This table covers 7 crystals of space group P4/mmm. For each, it gives the mean nearest-neighbour distance, minimum optical phonon frequency and maximum zone-centre phonon frequency without LO shift, calculated with SCAN in VASP.

\begin{tabular}{lrrr}
\hline
crystal & mean nearest-neighbour distance (Å) & min. optical phonon at Γ (cm⁻¹) & max. phonon at Γ, no LO shift (cm⁻¹) \\
\hline
SnPb3Te3Se & 3.14 & -48.42 & 130 \\
Pb2TeS & 3.12 & -128.41 & 90 \\
HfTa & 2.89 & 35.30 & 94 \\
TaAl & 2.80 & 215.24 & 289 \\
TaNb & 2.74 & 124.99 & 173 \\
InAlN2 & 2.20 & -84.30 & 679 \\
AgAu2N & 2.12 & -30.44 & 510 \\
\hline
\end{tabular}

For mean nearest-neighbour distance, SnPb3Te3Se stands at the top with 3.14 Å. AgAu2N stands at the bottom with 2.12 Å. Crystals with a higher maximum zone-centre phonon frequency without LO shift tend to have a smaller mean nearest-neighbour distance. Compare SnPb3Te3Se with Pb2TeS. The maximum zone-centre phonon frequency without LO shift of SnPb3Te3Se is higher, at 130 cm⁻¹ against 90 cm⁻¹. But its mean nearest-neighbour distance is larger, at 3.14 Å against 3.12 Å. Negative entries in the table denote imaginary phonon frequencies. These indicate that the structure is not stable in this form.